Values: lattice parameter a and band gap of 7 crystals of space group R32 that contain beryllium, obtained from r2SCAN calculations run in VASP 6.6.1.

```
crystal      a (Å)  band gap (eV)
KBe2BO3F2   4.4305           6.98
RbBe2BO3F2  4.4469           6.78
CsBe2BO3F2  4.4636           6.68
KBe2BCl2O3  4.4488           6.36
KBe2BBr2O3  4.4611           5.47
KBe2BH2O3   4.4403           5.26
ZrBe5       4.1935           0.00
```

The lattice parameter a is largest for CsBe2BO3F2, at 4.4636 Å, and smallest for ZrBe5, at 4.1935 Å. Here lattice parameter a and band gap vary without a clear connection. Replacing one element by the next in its group raises the lattice parameter a each time: KBe2BO3F2 4.4305 Å, RbBe2BO3F2 4.4469 Å, CsBe2BO3F2 4.4636 Å. Not all of these crystals need be makeable: such calculations do not show this, and some exist only on paper.